I ran PBE+D2 calculations in Quantum ESPRESSO on 11 crystals that contain sodium, and the table below collects their band gaps. Structures had been relaxed with PBE prior to these runs. The mean atomic mass needs no calculation. It is fixed by the formula.

```
crystal              mean atomic mass (u)  band gap (eV)
Na2LiAlF6 (Fm-3m)                   19.39            6.6
NaScO2 (R-3m)                       24.99            4.0
NaLiNb2O6 (R3)                      31.17            3.3
NaNbO3 (R3m)                        32.78            2.4
NaCuO (I4/mmm)                      34.18            1.3
NaCuCl2 (P3m1)                      39.36            1.0
NaLiNb2S6 (R3)                      40.81            0.9
NaCu7O4 (C2/m)                      44.32            0.8
NaLiNb2Se6 (R3)                     68.96            0.5
KNaCu2Mo2N4 (P-42m)                 43.71            0.0
NaCuMoN2 (P-4m2)                    42.10            0.0
```

- The series NaLiNb2O6 3.3 eV, NaLiNb2S6 0.9 eV, NaLiNb2Se6 0.5 eV varies a single element down its group. The band gap falls throughout.
- Crystals with a larger band gap mostly have a lower mean atomic mass, though not in every case.
- I note an exception in NaCu7O4 and NaCuMoN2. The band gap is 0.8 eV for NaCu7O4 and 0.0 eV for NaCuMoN2, and the mean atomic mass is 44.32 u and 42.10 u, so the mean atomic mass of NaCu7O4 is higher.
- For the 5 entries that contain copper, the mean band gap comes to 0.6 eV. For the others it is 2.9 eV.